Density of states near the Fermi level and mean nearest-neighbour distance computed for crystals of space group P2/m

Calculations with PBEsol in Quantum ESPRESSO 7.5 give the density of states near the Fermi level and mean nearest-neighbour distance of the 10 crystals of space group P2/m shown in the table. The mean atomic mass is not a result of the calculations. It follows directly from the chemical formula.

| crystal | DOS within 0.2 eV of the Fermi level (states/eV per atom) | mean atomic mass (u) | mean nearest-neighbour distance (Å) |
|---|---|---|---|
| Cu3AuSn4 | 0.32 | 107.8 | 2.61 |
| Li2TiNiS4 | 0.48 | 31.1 | 2.36 |
| CoNiPdPt | 1.31 | 104.8 | 2.59 |
| PtSnTe4 | 0.38 | 137.4 | 2.78 |
| SrNb2C2 | 0.58 | 59.5 | 2.21 |
| MnCr3S4 | 0.77 | 42.4 | 2.37 |
| CoNiRu2 | 1.61 | 79.9 | 2.49 |
| TaW2Mo | 0.38 | 161.1 | 2.74 |
| ZrHf2MoN4 | 0.27 | 75.0 | 2.21 |
| FeNi2 | 0.90 | 57.7 | 2.44 |

A higher mean atomic mass mostly goes with a larger mean nearest-neighbour distance in this table. An exception: ZrHf2MoN4 has a higher mean atomic mass than MnCr3S4 (75.0 u and 42.4 u), but the mean nearest-neighbour distance of ZrHf2MoN4, 2.21 Å, is smaller than that of MnCr3S4, 2.37 Å. Calculations of this type do not establish that all of these crystals can be made, and some have never been more than a model.